### Computed band gap, effective electron mass and effective hole mass of crystals of space group Pmm2

The table lists the band gap, effective electron mass and effective hole mass of 6 crystals of space group Pmm2, calculated with SCAN in VASP. A prior PBEsol relaxation fixes the structures used here.

| crystal | band gap (eV) | electron mass (mₑ) | hole mass (mₑ) |
|---|---|---|---|
| SiSn3O8 | 1.9 | 0.24 | 1.679 |
| KCuAgI3 | 2.0 | 0.23 | 0.839 |
| Al5InAs4P2 | 1.5 | 0.31 | 0.283 |
| AlGaInP3 | 1.6 | 0.28 | 0.271 |
| AlGaSbP | 0.5 | 0.16 | 0.181 |
| AlGaInAs3 | 0.7 | 0.06 | 0.132 |

- SiSn3O8 has the largest effective hole mass in the table, at 1.679 mₑ, and AlGaInAs3 the smallest, at 0.132 mₑ.
- Crystals with a larger band gap mostly have a larger effective hole mass as well.
- Compare KCuAgI3 and SiSn3O8. The band gap of KCuAgI3 is larger, 2.0 eV against 1.9 eV, yet its effective hole mass of 0.839 mₑ is smaller than the 1.679 mₑ of SiSn3O8.
- The mean effective hole mass is 0.195 mₑ over the 3 crystals that contain gallium and 0.934 mₑ over the others.